The following table covers 10 crystals of space group P6/mmm. It shows their calculated densities of states near the Fermi level, obtained with LDA in Quantum ESPRESSO. A different method, r2SCAN, was used to relax the structures first. The mean atomic mass is not a calculated result. It follows directly from the formula of each crystal.

| crystal | mean atomic mass (u) | DOS within 0.2 eV of the Fermi level (states/eV per atom) |
|---|---|---|
| ScCo3B2 | 40.6 | 0.50 |
| LaNi3B2 | 56.1 | 0.74 |
| HfB2 | 66.7 | 0.10 |
| LaFe5 | 69.7 | 1.19 |
| LaCu5 | 76.1 | 0.68 |
| LaRh3B2 | 78.2 | 0.55 |
| LaPd5 | 111.8 | 0.84 |
| Hf4Al3 | 113.6 | 0.43 |
| LaIr5 | 183.3 | 1.32 |
| IrPb | 199.7 | 0.40 |

The density of states near the Fermi level and the mean atomic mass show no clear relation in this table. The 6 crystals that contain lanthanum have a mean density of states near the Fermi level of 0.89 states/eV per atom. For the rest, the mean is 0.36 states/eV per atom.